Computed volume per atom and formation energy for a set of crystals that contain hafnium

For 13 crystals that contain hafnium, the volume per atom and formation energy were calculated with PBEsol using GPAW, and the results are gathered in the following table. The mean atomic mass listed in the table is not a result of the calculations but follows directly from the chemical formula.

| crystal | structure | mean atomic mass (u) | volume per atom (Å³) | formation energy (eV/atom) |
|---|---|---|---|---|
| Hf4TeSe7 | Cm | 116.2 | 25.28 | -1.26 |
| Hf2Te2HF3 | Fmmm | 83.8 | 22.81 | -1.81 |
| ScZr3HfAlN2 | P3m1 | 69.0 | 16.79 | -1.09 |
| Hf3Ru3BiAsP | P-6 | 128.2 | 16.71 | -0.67 |
| HfMoSi | Pnma | 100.8 | 16.22 | -0.75 |
| Hf5NbC3 | P31m | 113.5 | 15.64 | -0.64 |
| Hf2NiPt5Si8 | Pm | 101.0 | 15.60 | -0.54 |
| ZrHfTi2Si6Ge2 | C2 | 56.6 | 15.39 | -0.59 |
| HfTiCo4Ge4 | Cmmm | 75.3 | 13.89 | -0.41 |
| Sr4ZrHf2TiO12 | P4/m | 51.9 | 13.16 | -3.35 |
| Y4Hf2TiSnO14 | C2/m | 50.1 | 12.45 | -3.32 |
| ZrHfO4 | P2_1/m | 55.6 | 10.97 | -3.52 |
| ZrHfMo4N6 | P-3m1 | 61.5 | 10.39 | -0.88 |

- The volume per atom and the mean atomic mass broadly move together in this set, so that crystals with a larger volume per atom mostly show a higher mean atomic mass as well.
- ScZr3HfAlN2 runs against this tendency: its volume per atom of 16.79 Å³ is larger than that of Hf2NiPt5Si8 (15.60 Å³), yet its mean atomic mass, 69.0 u, is lower than the 101.0 u found for Hf2NiPt5Si8.
- Within this set, Hf4TeSe7 has the largest volume per atom, at 25.28 Å³, whereas ZrHfMo4N6 has the smallest volume per atom, at 10.39 Å³.

The calculations do not indicate whether every crystal listed here can be made, and some of them are so far known only on paper.